For 12 point defects in crystals that contain antimony, we collect here the change in volume per atom and distance to the site's neighbours as obtained from PET-OMAD-S calculations carried out in UPET.

```
crystal     crystal structure                                             defect  change in volume (%)  mean distance to neighbours (Å)
LaPd2Sb2               P4/nmm                                             25% Ge                 −3.75                             2.53
NbSb2                    C2/m                                            16.7% W                 −0.99                             2.89
Al2SbAs                 P-4m2                          P-doped, cell of 32 atoms                 −0.75                             2.42
GaInSb2                  P3m1                                           12.5% Se                 −0.73                             2.71
In5SbAs4                  R3m                                           6.67% Mg                 −0.46                             2.61
Sb                       C2/m  3.12% Sn, −1% biaxial strain in the (10-10) plane                 −0.17                             2.94
Ag3Sb                    Pmm2  8.33% Zn, −0.5% biaxial strain in the (001) plane                  0.18                             2.98
Ga5Sb3As2                 R3m                         Te-doped, cell of 30 atoms                  0.40                             2.71
Ga6Sb2AsP3                 Pm                         Si-doped, cell of 24 atoms                  0.47                             2.40
GaIn3Sb4                 P3m1                                           6.25% Te                  0.71                             2.87
Ta3SbO10                 Pmm2                                               5% F                  0.72                             2.03
GaSb              zinc blende                                           12.5% Sn                  3.15                             2.80
```

There is no evident connection here between the distance to the site's neighbours and the change in volume per atom. The largest distance to the site's neighbours in the table belongs to Ag3Sb with 8.33% Zn (2.98 Å), and the smallest to Ta3SbO10 with 5% F (2.03 Å).